## Computed minimum optical phonon frequency, elastic constant C44, Debye temperature and mean nearest-neighbour distance, crystals of three elements

This data set lists the minimum optical phonon frequency, elastic constant C44, Debye temperature and mean nearest-neighbour distance of 19 crystals of three elements. All values were calculated with PET-OMAD-S in UPET 0.3.1.

```
crystal   structure  min. optical phonon at Γ (cm⁻¹)  C44 (GPa)  elastic Debye temperature (K)  mean nearest-neighbour distance (Å)
SrCu2Se2     I4/mmm                             80.7       16.4                          242.0                                 2.63
InAuTe2         R3m                             21.9        9.2                          134.8                                 2.75
PdIrO2         R-3m                            123.2       36.3                          307.2                                 2.01
K4CdP2         R-3m                             47.4        4.9                          189.8                                 2.89
AlGaRu2      P4/mmm                            134.9      117.9                          447.5                                 2.58
Mg3ZnSe4      P-43m                             65.0       22.1                          233.2                                 2.50
Ta3MoS6          R3                            106.6      131.1                          405.3                                 2.42
AlIn2Sb3       P3m1                             35.7       20.9                          220.2                                 2.74
InAg6Si      P4/mmm                             66.8       31.3                          193.6                                 2.84
Na3BiSe4      I-43m                             50.5        6.3                          138.6                                 2.79
Al3SbAs2       P3m1                             53.1       29.8                          327.9                                 2.49
Y3SnC         Pm-3m                            109.9       58.6                          390.4                                 2.62
LiW6Se8         R-3                            -91.8       40.3                          199.1                                 2.53
ZrCO4      I4_1/amd                            124.1      130.6                          763.3                                 1.52
Sc6GaN7        R-3m                             83.9      110.5                          774.4                                 2.21
HgAl2Se4     spinel                             54.5       53.5                          264.8                                 2.57
NbRhIr2      P4/mmm                            133.3      209.2                          438.5                                 2.74
K4ZnP2         R-3m                             49.7        4.8                          208.8                                 2.81
Al2NiCu         R3m                             72.2       30.2                          370.5                                 2.46
```

There is a broad tendency for a higher Debye temperature to go with a higher elastic constant C44. One counter-example is SrCu2Se2, whose Debye temperature of 242.0 K is higher than the 193.6 K of InAg6Si. Even so, its elastic constant C44 is lower, at 16.4 GPa compared with 31.3 GPa. Likewise, Al3SbAs2 has a higher Debye temperature than LiW6Se8 (327.9 K versus 199.1 K), whilst its elastic constant C44 is lower (29.8 GPa versus 40.3 GPa). NbRhIr2 has the highest elastic constant C44 of all entries, at 209.2 GPa. At the other end is K4ZnP2, with 4.8 GPa. In the phonon frequency table, a negative entry stands for an imaginary frequency. Such a frequency means that the structure is unstable in the form given.